Isotopically pure lattice thermal conductivity at 300 K, elastic constant C12, elastic constant C44 and elastic constant C11 for a set of crystals that contain boron

The table below gives calculated values of the isotopically pure lattice thermal conductivity at 300 K, elastic constant C12, elastic constant C44 and elastic constant C11 for 8 crystals that contain boron. All calculations used PET-OMat-S as implemented in UPET.

```
crystal         lattice thermal conductivity at 300 K, single isotopes (W/(m K))  C12 (GPa)  C44 (GPa)  C11 (GPa)
B4PN3 (P-43m)                                                                140      143.5        284        556
BPO4 (I-4)                                                                    48      -38.5         81        154
BAsO4 (I-4)                                                                   44      -11.0         56        114
Ga3B2P5 (R3m)                                                                 28       51.2         57        179
AlGaBP3 (P3m1)                                                                25       49.5         51        165
InBN2 (I-42d)                                                                 19      136.1        161        390
In2BP3 (I-4m2)                                                                10       38.1         45        129
LiSnBO4 (I-4)                                                                  8       44.9         48        141
```

B4PN3 shows the highest elastic constant C11 in the set, 556 GPa, and BAsO4 the lowest, 114 GPa. Crystals with a higher elastic constant C12 tend to have a higher elastic constant C11 as well. For In2BP3 and BPO4, the trend does not hold: the elastic constant C12 is 38.1 GPa for In2BP3 and -38.5 GPa for BPO4, whereas the elastic constant C11 is 129 GPa and 154 GPa, respectively, so the elastic constant C11 of In2BP3 is lower. The 3 crystals that contain oxygen have a mean elastic constant C11 of 136 GPa, compared with 284 GPa for the rest.